Listed in the table are the density, volume per atom and maximum zone-centre phonon frequency without LO shift of 12 crystals that contain lead, computed with PET-MAD-S 1.6 using the UPET 0.3.1 code. The mean atomic mass was not obtained from the calculations but simply worked out from each formula.

```
crystal             density (g/cm³)  mean atomic mass (u)  volume per atom (Å³)  max. phonon at Γ, no LO shift (cm⁻¹)
YPb2 (P6/mmm)                   9.6                 167.8                  29.1                                  90.8
Ru2Pb3 (P-4c2)                 12.9                 164.7                  21.2                                 213.2
YPt2PbP (P4/nmm)               11.6                 143.4                  20.5                                 287.8
SnPb7Se4S4 (Cmmm)               7.5                 125.8                  27.9                                 212.0
Hg2SnPb2S5 (R3m)                7.6                 109.5                  24.0                                 230.2
PdPbS2 (Imma)                   7.0                  94.4                  22.5                                 351.4
Zr2HfPb3S9 (Cmmm)               5.6                  84.7                  25.2                                 474.9
CdPbCl4 (P4/mmm)                5.0                  76.9                  25.8                                 235.4
GePb3C6 (Cm)                    7.5                  76.6                  17.0                                1272.4
Pb2AsPS6 (C2/m)                 5.6                  71.3                  21.3                                 281.1
SrTi2PbS6 (P4/mmm)              4.5                  58.3                  21.7                                 393.0
Si5PbN8 (Pm)                    4.8                  32.8                  11.4                                1020.9
```

As a rule, though not without exceptions, the crystals whose mean atomic mass is higher have a lower maximum zone-centre phonon frequency without LO shift. Zr2HfPb3S9 and Pb2AsPS6 are an example that does not fit. Although the mean atomic mass of Zr2HfPb3S9 is higher (84.7 u, versus 71.3 u for Pb2AsPS6), its maximum zone-centre phonon frequency without LO shift is higher (474.9 cm⁻¹, versus 281.1 cm⁻¹). A similar mean atomic mass does not guarantee a similar maximum zone-centre phonon frequency without LO shift. CdPbCl4 has 76.9 u and GePb3C6 has 76.6 u, yet their maximum zone-centre phonon frequency without LO shift values are 235.4 cm⁻¹ and 1272.4 cm⁻¹. Of all the crystals in the table, GePb3C6 has the highest maximum zone-centre phonon frequency without LO shift, at 1272.4 cm⁻¹, and YPb2 the lowest maximum zone-centre phonon frequency without LO shift, at 90.8 cm⁻¹.

Not every crystal in this list is necessarily one that can be made. Calculations of this kind cannot settle that question, and some of the crystals exist only on paper.